## Calculated substitution energy and gap between filled and empty levels of ruthenium-doped crystals that contain oxygen

The following table contains calculated substitution energy and gap between filled and empty levels for 7 ruthenium-doped crystals that contain oxygen. All calculations used PBEsol and were run in VASP.

```
crystal    crystal structure                             defect  substitution energy (eV)  gap between filled and empty levels (eV)
MgTiTa2O8                 P2         Ru-doped, cell of 24 atoms                     7.364                                     0.432
MgMn4O6                  P-1         Ru-doped, cell of 33 atoms                     2.560                                     0.313
WMoO4                      –  Ru-doped, sheet, cell of 36 atoms                     4.784                                     0.254
SrTiO3                I4/mcm         Ru-doped, cell of 40 atoms                     9.535                                     0.241
Al2O3                   R-3c         Ru-doped, cell of 70 atoms                     7.079                                     0.214
TaNbO5                Pmc2_1         Ru-doped, cell of 28 atoms                     8.179                                     0.070
AlFeBi2O6                 R3         Ru-doped, cell of 40 atoms                     1.425                                     0.000
```

For the crystals considered here, knowing the substitution energy gives little indication of the gap between filled and empty levels.

All defects are neutral, and their energies refer to atoms exchanged with the pure elements.